### The band gaps of crystals of space group P3m1 that contain oxygen

Calculations with r2SCAN in the unnamed code provide the band gaps of the 10 crystals of space group P3m1 that contain oxygen gathered in the table below. It should be said that the structures were not relaxed in these calculations but had been relaxed beforehand with PBEsol. The mean atomic mass is listed alongside the calculated values, although it follows simply from the composition given by the formula.

```
crystal      band gap (eV)  mean atomic mass (u)
PrSmO3                 0.0                    68
AlIn3C2O2              0.0                    53
HfSiSn2O8              3.5                    48
Cd2H2BrClO2            2.3                    47
Zn3CdO4                0.6                    47
AlInCO                 0.0                    42
ZrSiSn2O8              3.6                    40
TiSiSn2O8              3.7                    37
LiMnSO                 0.0                    27
LiVSO                  0.0                    26
```

Where a single element is replaced by the next one down its group, the band gap falls each time, as the series TiSiSn2O8 3.7 eV, ZrSiSn2O8 3.6 eV, HfSiSn2O8 3.5 eV shows. If one sets the mean atomic mass against the band gap, no consistent pattern emerges for these crystals. Among the 3 crystals that contain silicon, the band gap is 3.6 eV on average, while the remaining crystals give a mean of 0.4 eV. Calculations of this kind do not show whether all of these crystals can actually be made, and some of them exist only on paper.